Table of maximum gap near the Fermi level, distance to the site's neighbours and change in volume per atom for point defects in crystals that contain silicon

The table lists maximum gap near the Fermi level, distance to the site's neighbours and change in volume per atom for 7 point defects in crystals that contain silicon. All values were calculated with r2SCAN in VASP 6.6.1.

```
crystal    crystal structure                      defect  max. gap near the Fermi level (eV)  mean distance to neighbours (Å)  change in volume (%)
Si13Ge                    Cm                     7.69% P                                0.54                           2.3190                -1.797
SiGe3                   C2/m                    4.17% Al                                0.46                           2.4445                 0.210
SiC                   P6_3mc                    3.12% Ga                                1.83                           1.9949                 0.608
ScInSi2O7                 C2  Cd-doped, cell of 44 atoms                                4.16                           2.3247                 0.856
Si                   diamond  Sb-doped, cell of 54 atoms                                0.78                           2.5567                 0.887
Si7SnC8                   Cm  In-doped, cell of 32 atoms                                2.13                           2.1455                 3.016
SiGeO4                  Cmmm  Ta-doped, cell of 24 atoms                                2.76                           1.9935                 4.181
```

Of these crystals, Cd-doped ScInSi2O7 has the largest maximum gap near the Fermi level, at 4.16 eV. SiGe3 with 4.17% Al has the smallest maximum gap near the Fermi level, at 0.46 eV. Crystals with a larger maximum gap near the Fermi level mostly have a larger change in volume per atom too. Cd-doped ScInSi2O7 and In-doped Si7SnC8 go against this. The maximum gap near the Fermi level of Cd-doped ScInSi2O7 is larger, 4.16 eV against 2.13 eV. Yet its change in volume per atom is smaller, 0.856 % against 3.016 %.